**Calculated mean nearest-neighbour distance and band gap of films that contain fluorine**

The table below gives the mean nearest-neighbour distance and band gap of 11 films that contain fluorine. All values were obtained from PBEsol calculations carried out in GPAW.

```
crystal       crystal structure                              film  mean nearest-neighbour distance (Å)  band gap (eV)
Cd2NF(11-20)               R-3m                             5.2 Å                                 2.24            0.0
K2NaF3(110)                   –           11 Å, Na at the surface                                 2.44            4.7
NaAsF6(001)                   –             8 Å, F at the surface                                 1.82            5.3
PtF4(100)                  Fdd2                            13.9 Å                                 1.90            0.9
BaIF(100)                P4/nmm                             9.2 Å                                 2.88            3.7
SnF2(001)              P4_12_12                            12.4 Å                                 2.07            3.4
GaF3(10-10)                R-3c                             4.3 Å                                 1.87            4.3
PbClF(100)               P4/nmm                            10.2 Å                                 2.58            3.4
Si3F(0001)                    –  10 Å, H-capped, F at the surface                                 1.98            0.6
SrCdSbF(100)             P4/nmm                             8.9 Å                                 2.59            0.5
NaF(110)              rock salt                             9.8 Å                                 2.26            5.0
```

For the crystals in the table, the band gap and the mean nearest-neighbour distance appear to be unrelated. At 2.88 Å, the mean nearest-neighbour distance of BaIF(100) is the largest in the set. The smallest value, 1.82 Å, belongs to NaAsF6(001).